Films that contain germanium: calculated density of states near the Fermi level and work function

The values below are density of states near the Fermi level and work function of 13 films that contain germanium, computed with RPBE as implemented in SIESTA 5.4.2. These calculations start from structures relaxed with another method, PBE.

| crystal | crystal structure | film | DOS within 0.2 eV of the Fermi level (states/eV per atom) | work function (eV) |
|---|---|---|---|---|
| Pd2Pt6Si3Ge(100) | – | 8 Å, Pd at the surface | 0.599 | 4.765 |
| Ge5C(100) | Imm2 | 5.7 Å | 0.402 | 4.566 |
| Pt2SiGe(010) | P2_1/m | 5.5 Å | 0.493 | 4.487 |
| Ta2Pt6Si3Ge(100) | – | 8 Å, Ta at the surface | 0.425 | 4.474 |
| CoGe(110) | C2/m | 10.7 Å | 0.795 | 4.447 |
| NiPdGe(100) | P4/nmm | 3.6 Å | 0.522 | 4.442 |
| NiPtGe2(010) | Pmn2_1 | 16.7 Å | 0.414 | 4.361 |
| CoNiSiGe(010) | P2_1/m | 8.1 Å | 0.607 | 4.259 |
| Ta5Ge2As3(100) | – | 9 Å, Ge at the surface | 0.651 | 4.211 |
| Al2Pd3Ge(001) | – | 7 Å, Ge at the surface | 0.320 | 4.180 |
| Ni2SiGe(010) | Pmc2_1 | 5.7 Å | 0.662 | 3.893 |
| HfTiSi2Ge2(100) | C2 | 8.8 Å | 0.484 | 3.813 |
| ScTaGe4(110) | F222 | 8.9 Å | 0.532 | 3.522 |

No clear tendency links the density of states near the Fermi level of these crystals to their work function. In density of states near the Fermi level, NiPdGe(100) and ScTaGe4(110) are close, at 0.522 states/eV per atom and 0.532 states/eV per atom, yet in work function they are well apart, at 4.442 eV and 3.522 eV. The density of states near the Fermi level ranges from 0.320 states/eV per atom for Al2Pd3Ge(001) to 0.795 states/eV per atom for CoGe(110).